Project table of crystals that contain aluminium with product of resistivity and mean free path, Drude plasma energy and Fermi velocity

The table below lists the product of resistivity and mean free path, Drude plasma energy and Fermi velocity of 11 crystals that contain aluminium, all calculated with PBE in VASP 6.6.1.

| crystal | resistivity × mean free path (×10⁻¹⁶ Ω m²) | Drude plasma energy (eV) | mean Fermi velocity (×10⁵ m/s) |
|---|---|---|---|
| AlAg3 (Cu3Au type) | 8.876 | 8.3 | 11.8 |
| Al3Cu (P4/mmm) | 7.358 | 9.4 | 11.1 |
| Li2AlAg (F-43m) | 9.023 | 7.5 | 9.9 |
| Al2NiAg (P-6m2) | 10.290 | 6.3 | 7.2 |
| Al2NiMo (Heusler) | 7.084 | 5.5 | 4.0 |
| TiAl2Ag (P-6m2) | 16.818 | 3.7 | 3.7 |
| TaAlCoCu (P4mm) | 11.608 | 4.5 | 3.5 |
| TiAl2W (P4/mmm) | 10.855 | 4.9 | 3.3 |
| Ti2AlAg (P4/mmm) | 8.972 | 4.1 | 2.7 |
| AlCo3 (P-3m1) | 7.362 | 5.2 | 2.5 |
| AlCoNiRu (F-43m) | 11.667 | 3.2 | 1.9 |

Of all the entries, TiAl2Ag has the largest product of resistivity and mean free path, at 16.818 ×10⁻¹⁶ Ω m², and Al2NiMo has the smallest, at 7.084 ×10⁻¹⁶ Ω m². On the whole, the Drude plasma energy goes down as the product of resistivity and mean free path goes up. Expect some exceptions.

For AlAg3 and Al2NiMo the rule breaks down. The product of resistivity and mean free path is 8.876 ×10⁻¹⁶ Ω m² for AlAg3 and 7.084 ×10⁻¹⁶ Ω m² for Al2NiMo, while the Drude plasma energy is 8.3 eV for AlAg3 and 5.5 eV for Al2NiMo, so the Drude plasma energy of AlAg3 is higher. Li2AlAg and AlCo3 are another exception: Li2AlAg has the larger product of resistivity and mean free path (9.023 ×10⁻¹⁶ Ω m² against 7.362 ×10⁻¹⁶ Ω m²), yet its Drude plasma energy is higher (7.5 eV against 5.2 eV). Averaged over the 3 crystals that contain titanium, the product of resistivity and mean free path is 12.215 ×10⁻¹⁶ Ω m², compared with 9.159 ×10⁻¹⁶ Ω m² for the remaining ones.